This table gives the change in volume per atom, distance to the site's neighbours and substitution energy of 10 sulfur-doped crystals that contain carbon as calculated with SevenNet-0 in SevenNet 0.13.0.

| crystal | crystal structure | defect | change in volume (%) | mean distance to neighbours (Å) | substitution energy (eV) |
|---|---|---|---|---|---|
| LaC2 | I4/mmm | S-doped, cell of 24 atoms | 2.835 | 1.69 | -1.1 |
| Ti2CN | Pmmn | S-doped, cell of 32 atoms | 3.078 | 2.30 | 1.6 |
| Ti6C5N | C2/m | S-doped, cell of 36 atoms | 2.362 | 2.34 | -1.1 |
| TaNb5C6 | R32 | S-doped, cell of 24 atoms | 3.519 | 2.39 | -0.1 |
| TiTaCN | R3m | S-doped, cell of 28 atoms | 2.463 | 2.41 | 0.3 |
| Hf8CN4 | R-3m | S-doped, cell of 26 atoms | 2.816 | 2.42 | 1.8 |
| Hf3CN2 | P2/m | S-doped, cell of 24 atoms | 3.161 | 2.45 | 1.6 |
| Hf2CN | P2/m | S-doped, cell of 24 atoms | 3.486 | 2.46 | 1.5 |
| HfC | I4/mmm | S-doped, +1% biaxial strain in the (001) plane, cell of 32 atoms | 0.919 | 2.46 | -1.1 |
| Y3SnC | Pm-3m | S-doped, cell of 35 atoms | 2.617 | 2.65 | -2.4 |

In these data the change in volume per atom does not follow the distance to the site's neighbours in any evident way. S-doped Hf3CN2 and S-doped HfC sit almost level in distance to the site's neighbours (2.45 Å and 2.46 Å), while their change in volume per atom values, 3.161 % and 0.919 %, are well apart.

All defects considered here are neutral. Their energies refer to atoms exchanged with the pure elements.